# Values of density of states near the Fermi level and formation energy for a set of crystals that contain arsenic

For 17 crystals that contain arsenic, I calculated the density of states near the Fermi level and formation energy with PBEsol in GPAW 26.7.0, and the results are in the table below.

| crystal | structure | DOS within 0.2 eV of the Fermi level (states/eV per atom) | formation energy (eV/atom) |
|---|---|---|---|
| ZnSiBiAs | R3m | 0.05 | 0.0518 |
| Hf2AsP | P6_3/mmc | 0.23 | −1.2732 |
| Mn2BiAs | P-6m2 | 0.54 | 0.0987 |
| AlIn2AsN2 | I-4m2 | 0.12 | −0.2580 |
| Ga2In2Sb3As | Pm | 0.07 | −0.0842 |
| AlAs | rock salt | 0.40 | −0.2336 |
| ScTaGa2As2 | F222 | 0.39 | −0.4768 |
| Nb6AlAs | Pm-3 | 1.22 | −0.3093 |
| Ba2TaAsO6 | P4/mmm | 0.05 | −2.5301 |
| Cd6BiAs3 | R-3m | 0.41 | 0.1404 |
| B3SbAs2N2 | P3m1 | 0.16 | 0.2034 |
| GaBSbAs | Immm | 0.41 | 0.7283 |
| GaB3Sb2As2 | P3m1 | 0.06 | 0.2092 |
| SrNiWAs2 | I-4m2 | 0.78 | −0.4250 |
| MgSiAs2 | P3m1 | 0.26 | −0.1082 |
| Al3AsS3 | R3m | 0.43 | −0.1326 |
| MgZrAs2 | R-3m | 0.21 | −0.8145 |

No clear link shows up between the density of states near the Fermi level and the formation energy in this set.